### Computed Drude plasma energy, product of resistivity and mean free path and degree of spin polarisation near the Fermi level for a set of crystals of three elements

This table lists 8 crystals of three elements together with their Drude plasma energy, product of resistivity and mean free path and degree of spin polarisation near the Fermi level, each computed with PBE as implemented in VASP 6.6.1.

| crystal | Drude plasma energy (eV) | resistivity × mean free path (×10⁻¹⁶ Ω m²) | degree of spin polarisation (%) |
|---|---|---|---|
| Co2IrRu (P4/mmm) | 7.331 | 4.62 | 6.89 |
| Co2AgRu (P3m1) | 5.223 | 8.26 | 9.16 |
| MnRh2Ge (Heusler) | 4.327 | 12.98 | 15.44 |
| Co2RhIr (R-3m) | 7.089 | 4.43 | 18.34 |
| CoCu2Ru (Heusler) | 4.326 | 8.89 | 42.56 |
| CoPdPt (P3m1) | 6.559 | 6.38 | 66.22 |
| Co2NiCu (I4/mmm) | 6.096 | 6.63 | 73.24 |
| CoNiPd2 (Pmm2) | 5.797 | 7.66 | 74.68 |

The degree of spin polarisation near the Fermi level and the Drude plasma energy do not appear to be related in any systematic way here.